We consider 14 crystals that contain mercury. For each of them, elastic constant C33, Young's modulus and mean nearest-neighbour distance were calculated with PET-MAD-S 1.6, using UPET 0.3.1.

```
crystal      structure  C33 (GPa)  Young's modulus (GPa)  mean nearest-neighbour distance (Å)
Hg4Te3Se         P-4m2         48                   30.1                                 2.79
Hg2PBr             R3m         50                   30.5                                 2.57
Cd3HgTe2SeS       P3m1         74                   30.6                                 2.67
Hg5Te2Se2S         R3m         73                   34.7                                 2.68
TiCu2HgTe4       I-42m         65                   35.1                                 2.62
ZnHg2Te2S         P3m1         89                   36.6                                 2.64
ZnHg2Te3         I-4m2         56                   41.5                                 2.75
MgZnHgTe3         P3m1         74                   41.7                                 2.73
MgHgS2            P3m1         91                   44.8                                 2.49
Hg2PbP2          P-4m2         99                   45.0                                 2.82
MgZn5Hg2Te8       P3m1         87                   49.4                                 2.69
Zn2Cd3HgS6        P3m1        111                   50.1                                 2.44
Al2HgS4            I-4         63                   60.2                                 2.31
BeHgS2          P4/mmm        144                   96.8                                 2.57
```

The Young's modulus ranges from 30.1 GPa for Hg4Te3Se to 96.8 GPa for BeHgS2. So BeHgS2 has the highest value, and Hg4Te3Se has the lowest. The elastic constant C33 and the Young's modulus go roughly hand in hand here. A higher elastic constant C33 generally comes with a higher Young's modulus. An exception to the trend: ZnHg2Te2S has a higher elastic constant C33 than Al2HgS4 (89 GPa against 63 GPa), but a lower Young's modulus (36.6 GPa against 60.2 GPa).